# Degree of spin polarisation near the Fermi level, density and mean nearest-neighbour distance of crystals of space group I4/mmm

The degree of spin polarisation near the Fermi level, density and mean nearest-neighbour distance of 7 crystals of space group I4/mmm were computed at the PBEsol level with VASP. The table below collects the results.

```
crystal   degree of spin polarisation (%)  density (g/cm³)  mean nearest-neighbour distance (Å)
Nd2NiO4                                91             7.85                                2.125
GdRu2Si2                               11             8.40                                2.521
MnFe4                                  44             8.58                                2.407
CrNi3                                  37             9.00                                2.443
Co6W                                   55            11.44                                2.435
AlCo2Pt                                58            11.50                                2.570
Fe2PdPt                                45            12.92                                2.648
```

At 12.92 g/cm³, Fe2PdPt showed the highest density of the table. Nd2NiO4 showed the lowest density, at 7.85 g/cm³. As a tendency, the density was higher for crystals with a larger mean nearest-neighbour distance. Against this tendency, the density of GdRu2Si2 (8.40 g/cm³) was lower than that of Co6W (11.44 g/cm³), even though its mean nearest-neighbour distance was larger (2.521 Å against 2.435 Å). CrNi3 and Co6W had nearly the same mean nearest-neighbour distance (2.443 Å and 2.435 Å), but their density differed clearly (9.00 g/cm³ against 11.44 g/cm³).